For 12 films with (001) faces, mean nearest-neighbour distance and surface energy were calculated with MACE-MPA-0 in MACE 0.3.16. The table sums up what came out.

```
crystal        crystal structure    film  mean nearest-neighbour distance (Å)  surface energy (J/m²)
MgSiO3(001)                 C2/c   7.4 Å                                 1.71                   1.23
NbGaO4(001)                 P2/c   9.9 Å                                 1.92                   0.95
Sc2AlN3(001)                Immm  18.3 Å                                 2.10                   2.45
SrMgO2(001)                 Pnma  17.1 Å                                 2.13                   1.05
ZrNb2CN2(001)             I4/mmm  20.0 Å                                 2.21                   0.85
PdPtSi2(001)              P2_1/m  18.2 Å                                 2.43                   1.35
PtSi(001)                   Pnma   5.9 Å                                 2.45                   1.28
TiSi(001)                   Pnma  10.0 Å                                 2.46                   2.36
PdSi(001)                   Pnma  15.2 Å                                 2.46                   1.47
Co2Cu3(001)                 Immm   6.3 Å                                 2.48                   2.85
Ni3CuSn2(001)               Immm  19.1 Å                                 2.55                   0.83
AuSn4(001)                  Ccce   9.7 Å                                 2.82                   0.39
```

The highest surface energy in the table belongs to Co2Cu3(001), at 2.85 J/m², and the lowest to AuSn4(001), at 0.39 J/m². We could not find any clear link between surface energy and mean nearest-neighbour distance in these results.